We calculated work function and density of states near the Fermi level for 11 films with (10-11) faces with r2SCAN, using the unnamed plane-wave code. The table gives the results. The underlying structures come from a prior relaxation with PBEsol.

```json
[
  {"crystal": "TiO(10-11)", "crystal structure": "P-62m", "film": "9.5 Å", "work function (eV)": 3.46, "DOS within 0.2 eV of the Fermi level (states/eV per atom)": 0.36},
  {"crystal": "Ti9N2O7(10-11)", "crystal structure": "–", "film": "7 Å, N at the surface", "work function (eV)": 3.69, "DOS within 0.2 eV of the Fermi level (states/eV per atom)": 0.30},
  {"crystal": "Ti9S2O7(10-11)", "crystal structure": "–", "film": "7 Å, S at the surface", "work function (eV)": 4.32, "DOS within 0.2 eV of the Fermi level (states/eV per atom)": 0.61},
  {"crystal": "Ti9Se2O7(10-11)", "crystal structure": "–", "film": "7 Å, Se at the surface", "work function (eV)": 4.46, "DOS within 0.2 eV of the Fermi level (states/eV per atom)": 0.65},
  {"crystal": "Sn4As3(10-11)", "crystal structure": "R-3m", "film": "10.6 Å", "work function (eV)": 4.58, "DOS within 0.2 eV of the Fermi level (states/eV per atom)": 0.36},
  {"crystal": "Ni2Cu3(10-11)", "crystal structure": "R-3m", "film": "8.6 Å", "work function (eV)": 4.69, "DOS within 0.2 eV of the Fermi level (states/eV per atom)": 0.82},
  {"crystal": "GeBi2Te2Se2(10-11)", "crystal structure": "R-3m", "film": "7.1 Å", "work function (eV)": 4.89, "DOS within 0.2 eV of the Fermi level (states/eV per atom)": 0.37},
  {"crystal": "NbCo6Ge6(10-11)", "crystal structure": "P6/mmm", "film": "11.2 Å", "work function (eV)": 4.92, "DOS within 0.2 eV of the Fermi level (states/eV per atom)": 0.64},
  {"crystal": "ZrCo6Si6(10-11)", "crystal structure": "P6/mmm", "film": "3.7 Å", "work function (eV)": 4.95, "DOS within 0.2 eV of the Fermi level (states/eV per atom)": 0.93},
  {"crystal": "IrRu(10-11)", "crystal structure": "P-3m1", "film": "9.1 Å", "work function (eV)": 4.96, "DOS within 0.2 eV of the Fermi level (states/eV per atom)": 1.20},
  {"crystal": "Pt4Os(10-11)", "crystal structure": "R-3m", "film": "4.8 Å", "work function (eV)": 5.60, "DOS within 0.2 eV of the Fermi level (states/eV per atom)": 1.20}
]
```

Where the density of states near the Fermi level is higher, the work function is mostly larger as well. One exception is Ti9Se2O7(10-11) compared with GeBi2Te2Se2(10-11): its density of states near the Fermi level is higher (0.65 states/eV per atom against 0.37 states/eV per atom), but its work function is smaller (4.46 eV against 4.89 eV). Separating the 4 crystals that contain oxygen gives a mean density of states near the Fermi level of 0.48 states/eV per atom for them and 0.79 states/eV per atom for the rest.